Volume per atom, formation energy and net spin moment per atom for crystals that contain chromium

Below are volume per atom, formation energy and net spin moment per atom for 8 crystals that contain chromium. The values were computed with PBE+U, using VASP 6.6.1.

```
crystal       structure  volume per atom (Å³)  formation energy (eV/atom)  net moment per atom (μB)
CrHgSbO4           Pnma                  16.6                      -1.374                     0.000
Cr2S3O9          P6_3/m                  14.0                      -1.865                     0.000
CrCoF5             Cmcm                  13.2                      -2.694                     0.857
Cr2Al2Sb2O9        Pbam                  12.9                      -2.527                     0.000
Ba3Ti4Cr2O15         C2                  12.9                      -3.131                     0.167
Li2CrOF4           Cmcm                  11.9                      -2.847                     0.250
Na2Li6CrO6       P6_3cm                  11.0                      -2.021                     0.133
VCrO3               R3c                  10.5                      -2.438                     0.200
```

The table shows a tendency toward a lower formation energy in crystals with a larger net spin moment per atom. One exception: CrCoF5, with net spin moment per atom 0.857 μB, has a formation energy of -2.694 eV/atom, while Ba3Ti4Cr2O15, with net spin moment per atom 0.167 μB, has -3.131 eV/atom. So CrCoF5 has the larger net spin moment per atom but its formation energy is higher.